We computed formation energy and net spin moment per atom with PBE+U in VASP 6.6.1 for 11 crystals that contain manganese, and the table gives the results.

```json
[
  {"crystal": "MnFeCuO4 (Cmcm)", "formation energy (eV/atom)": -1.45, "net moment per atom (μB)": 0.285},
  {"crystal": "BaSr2Mn3O9 (P6_3/mmc)", "formation energy (eV/atom)": -2.47, "net moment per atom (μB)": 0.000},
  {"crystal": "Cs4MnCu3F12 (Im-3m)", "formation energy (eV/atom)": -2.46, "net moment per atom (μB)": 0.100},
  {"crystal": "MnZn4InO7 (P6_3/mmc)", "formation energy (eV/atom)": -1.86, "net moment per atom (μB)": 0.306},
  {"crystal": "SrMnZnF7 (C2)", "formation energy (eV/atom)": -3.13, "net moment per atom (μB)": 0.400},
  {"crystal": "Mn3FeAg2O8 (Pmc2_1)", "formation energy (eV/atom)": -1.47, "net moment per atom (μB)": 1.071},
  {"crystal": "NaMn2O3 (R-3m)", "formation energy (eV/atom)": -1.83, "net moment per atom (μB)": 1.333},
  {"crystal": "Li2MnCoO4 (P2/c)", "formation energy (eV/atom)": -1.95, "net moment per atom (μB)": 0.000},
  {"crystal": "K3MnCo2F9 (P6_3/mmc)", "formation energy (eV/atom)": -2.78, "net moment per atom (μB)": 0.733},
  {"crystal": "Mn3SnO7 (P2_1/m)", "formation energy (eV/atom)": -1.76, "net moment per atom (μB)": 0.938},
  {"crystal": "MnZn2Bi2O8 (P2_1/c)", "formation energy (eV/atom)": -1.50, "net moment per atom (μB)": 0.209}
]
```

- In this table, the net spin moment per atom and the formation energy show no clear relation to each other.
- The formation energy runs from -3.13 eV/atom for SrMnZnF7 up to -1.45 eV/atom for MnFeCuO4.
- Taking the 8 crystals that contain oxygen on their own gives a mean formation energy of -1.79 eV/atom, against -2.79 eV/atom for the others.